Calculations with r2SCAN in VASP 6.6.1 gave the band gap and volume per atom shown here. The table contains 17 crystals of space group Pmn2_1. No calculation was needed for the mean atomic mass. The formula determines it.

```
crystal     band gap (eV)  volume per atom (Å³)  mean atomic mass (u)
TiNbS4               0.00                 19.46                  44.8
V2CoRuSi2            0.00                 12.73                  53.0
NbMoO4               0.00                 11.40                  42.1
CdSnSb2              0.00                 35.22                 118.7
ZnCu2PbS4            0.00                 20.65                  66.0
TiNbSe4              0.00                 22.23                  76.1
HfTaN                0.00                 14.13                 124.5
HfIr2MoSi2           0.00                 14.85                 119.2
InAgS2               0.00                 24.94                  71.7
ZnBi2O6              0.24                 13.35                  64.4
Cu3PSe4              0.36                 20.40                  67.2
AlInSbAs             0.47                 28.47                  84.6
LaTi2AlO6            0.50                 11.33                  35.8
In3AsP2              0.61                 26.62                  80.2
FePI                 0.63                 18.23                  71.2
CuAgSb2Se4           0.76                 25.59                  91.4
SnSiO4               2.85                  9.89                  35.1
```

Among these crystals, the volume per atom is largest for CdSnSb2 (35.22 Å³). It is smallest for SnSiO4 (9.89 Å³). In most cases, the crystal with the higher mean atomic mass also has the larger volume per atom. Some pairs break this pattern. HfTaN and InAgS2 go against this tendency. HfTaN has the higher mean atomic mass of the two (124.5 u against 71.7 u). Yet its volume per atom is smaller (14.13 Å³ against 24.94 Å³). HfIr2MoSi2 is a further exception. Its mean atomic mass is higher than that of TiNbSe4, at 119.2 u against 76.1 u. Its volume per atom is nevertheless smaller, at 14.85 Å³ against 22.23 Å³. CdSnSb2 and HfIr2MoSi2 have nearly the same mean atomic mass, at 118.7 u and 119.2 u. Their values of the volume per atom differ clearly, at 35.22 Å³ and 14.85 Å³.